Each row is one of 10 crystals that contain nitrogen, with its shear modulus, bulk modulus, mean nearest-neighbour distance and Debye temperature as calculated with PET-OMat-S in UPET.

```
crystal              shear modulus (GPa)  bulk modulus (GPa)  mean nearest-neighbour distance (Å)  elastic Debye temperature (K)
Ta7NbN8 (P-6m2)                    178.6                 348                                 2.21                         533.05
Ta4Cr3RuN4 (I4mm)                  137.3                 292                                 2.11                         488.12
HfTi5Cr2N8 (I4/mmm)                135.0                 245                                 2.07                         693.58
Zr3Hf2N5 (C2/m)                    132.2                 242                                 2.25                         533.91
Sc2InN3 (Immm)                     115.1                 179                                 2.25                         648.35
NbCrN2 (R-3m)                      111.7                 288                                 2.10                         609.50
YSc2Al3N6 (Cm)                     102.1                 167                                 2.10                         718.06
MgZn3Si2Ge2N8 (P1)                 101.7                 171                                 1.86                         670.13
Y5Al3N8 (C2/m)                      75.8                 108                                 2.11                         540.13
AlGa2PN2 (P3m1)                     66.8                 115                                 2.01                         533.18
```

If we look down the shear modulus column, Ta7NbN8 has the highest shear modulus, 178.6 GPa, while AlGa2PN2 has the lowest shear modulus, 66.8 GPa. As a rough rule in this table, a higher shear modulus goes along with a higher bulk modulus, with some exceptions. Not every pair fits. With 132.2 GPa, Zr3Hf2N5 has a higher shear modulus than NbCrN2 (111.7 GPa), and still its bulk modulus of 242 GPa is lower than that of NbCrN2, 288 GPa. On average, the 3 crystals that contain aluminium come to a shear modulus of 81.6 GPa, while the remaining crystals average 130.2 GPa.

Some of these crystals exist only on paper, and calculations of this kind cannot tell whether all of them can be made.